We used the unnamed code with PBEsol to calculate the surface energy, mean nearest-neighbour distance and work function of 11 films that contain titanium. The table shows the values.

| crystal | crystal structure | film | surface energy (J/m²) | mean nearest-neighbour distance (Å) | work function (eV) |
|---|---|---|---|---|---|
| LiTiO2(11-20) | R-3m | 7.2 Å | 1.7 | 1.9506 | 2.543 |
| Ti3CrN4(010) | C2/m | 4.4 Å | 2.9 | 1.9932 | 3.694 |
| Ti3NbCN3(11-20) | R3m | 6.0 Å | 3.1 | 2.0110 | 3.579 |
| TiN(110) | rock salt | 7.4 Å | 3.1 | 2.0115 | 3.120 |
| Ti2N(101) | rutile | 7.7 Å | 2.8 | 2.0147 | 3.043 |
| TiTaC2(11-20) | R-3m | 4.6 Å | 4.0 | 2.1277 | 4.050 |
| Ti2GaC(10-10) | P6_3/mmc | 10.5 Å | 2.8 | 2.2291 | 3.807 |
| Ti2NiPtSi2(100) | Pmn2_1 | 7.4 Å | 2.7 | 2.3856 | 4.602 |
| TiPdGe(10-10) | P-62m | 7.6 Å | 1.8 | 2.5319 | 4.353 |
| TiMo6(110) | C2/m | 8.6 Å | 3.3 | 2.5737 | 4.361 |
| Ti3Al2Mo(10-10) | P-3m1 | 15.4 Å | 2.4 | 2.6583 | 3.990 |

The surface energy is highest for TiTaC2(11-20) and lowest for LiTiO2(11-20). The work function and the surface energy show no clear relation in this table.